### Calculated band gaps for crystals that contain carbon

We calculate the band gaps of 13 crystals that contain carbon with GLLB-SC in GPAW and collect the values in the table below. We take the crystal structures from an earlier relaxation with PBEsol. The mean atomic mass is not a result of the calculations but follows from the formula.

```
crystal            mean atomic mass (u)  band gap (eV)
SnC (wurtzite)                       65          1.454
ZrC (zinc blende)                    52          1.197
HfSi2C3 (P6_3mc)                     45          2.041
Si3PbC4 (Amm2)                       42          1.458
GeC (P6_3mc)                         42          3.302
SiGe3C4 (P-43m)                      37          2.839
Si5GeC6 (P31m)                       24          3.874
KCaCO3F (P-6m2)                      23          8.693
CaC2 (C2/c)                          21          3.874
B2CS (R3m)                           16          1.765
NaCNO (R3m)                          16          8.231
CO2 (P4_32_12)                       15         10.454
LiCNO (R3m)                          12          8.030
```

CO2 has the largest band gap in the table, 10.454 eV, and ZrC the smallest, 1.197 eV. The table shows a tendency for the mean atomic mass to decrease as the band gap increases. Compare Si5GeC6 with B2CS: Si5GeC6 has the larger band gap (3.874 eV versus 1.765 eV) but the higher mean atomic mass (24 u versus 16 u). The 4 crystals that contain oxygen have a mean band gap of 8.852 eV, the others one of 2.423 eV. SnC and Si3PbC4 match closely in band gap, 1.454 eV against 1.458 eV, but not in mean atomic mass, 65 u against 42 u.